## Densities of states near the Fermi level of crystals that contain vanadium

The values in the table were obtained from r2SCAN calculations in GPAW 26.7.0 and cover the densities of states near the Fermi level of 7 crystals that contain vanadium. Structural relaxation had been carried out earlier with PBE, and the relaxed structures were used as given. No calculation was needed for the mean atomic mass, which followed from the formula.

\begin{tabular}{lrrr}
\hline
crystal & structure & mean atomic mass (u) & DOS within 0.2 eV of the Fermi level (states/eV per atom) \\
\hline
VP & NiAs type & 41.0 & 0.62 \\
VW & CsCl type & 117.4 & 0.80 \\
TaNbV3Mn & R3m & 80.3 & 0.42 \\
Hf2V & P-3m1 & 136.0 & 0.87 \\
Nb2VN3 & P-6m2 & 46.5 & 0.11 \\
TiVSi4 & F222 & 35.2 & 0.32 \\
VNiSi2Ge2 & F222 & 51.8 & 0.72 \\
\hline
\end{tabular}

- Across the table, the density of states near the Fermi level was generally higher for crystals whose mean atomic mass was higher.
- Against this tendency, TaNbV3Mn had a higher mean atomic mass than VP (80.3 u against 41.0 u) but a density of states near the Fermi level that was lower (0.42 states/eV per atom against 0.62 states/eV per atom).
- In this set, the density of states near the Fermi level was highest for Hf2V, with 0.87 states/eV per atom, and lowest for Nb2VN3, with 0.11 states/eV per atom.